The change in volume per atom, substitution energy and distance to the site's neighbours of point defects in crystals that contain carbon

Using UPET 0.3.1 with PET-OMat-S, the change in volume per atom, substitution energy and distance to the site's neighbours were calculated for 15 point defects in crystals that contain carbon, and the results are gathered in the table.

```
crystal    crystal structure                                                              defect  change in volume (%)  substitution energy (eV)  mean distance to neighbours (Å)
ZrHfCN                   R3m                                          Na-doped, cell of 28 atoms                   0.5                       4.0                             2.42
TiTa3C4                Pm-3m                                          Mn-doped, cell of 32 atoms                  -0.5                       2.9                             2.20
Hf2Mo2CN                Cmmm                                           P-doped, cell of 24 atoms                   4.5                       2.9                             2.38
Ta2WMo2C5               P3m1                                          Fe-doped, cell of 40 atoms                  -1.1                       2.0                             2.17
TiNbC2                  R-3m                                           W-doped, cell of 28 atoms                   0.1                       1.9                             2.18
HfNbC2                  Pmmm  Y-doped, +0.8% biaxial strain in the (100) plane, cell of 32 atoms                   0.7                       1.7                             2.36
Cs2PtC2                P-3m1                                          Au-doped, cell of 30 atoms                   0.5                       0.8                             2.00
Ti3NbC4                 R-3m                                           P-doped, cell of 32 atoms                   2.8                       0.8                             2.33
Zr2CS               P6_3/mmc                                           B-doped, cell of 32 atoms                   0.7                       0.6                             2.37
Ti3AlC                 Pm-3m                                          Hf-doped, cell of 40 atoms                   1.0                       0.3                             2.18
ZrHf2BC2                P3m1                                          Nb-doped, cell of 24 atoms                  -1.5                       0.1                             2.33
MgNi3C                 Pm-3m                                           N-doped, cell of 35 atoms                   0.0                      -0.3                             1.90
Ti3C2F                 P-4m2                                           P-doped, cell of 24 atoms                   3.9                      -0.4                             2.39
TaNbC2                  R-3m                                          Zr-doped, cell of 32 atoms                   0.9                      -0.8                             2.29
Si2GeC                  Pmm2                                          Li-doped, cell of 32 atoms                  -3.9                      -1.2                             2.36
```

Of all entries, Na-doped ZrHfCN shows the highest substitution energy, 4.0 eV, and Li-doped Si2GeC the lowest, -1.2 eV. No obvious connection between the substitution energy and the distance to the site's neighbours emerges from these values. The mean substitution energy is 2.2 eV among the 4 crystals that contain hafnium and 0.6 eV among the rest.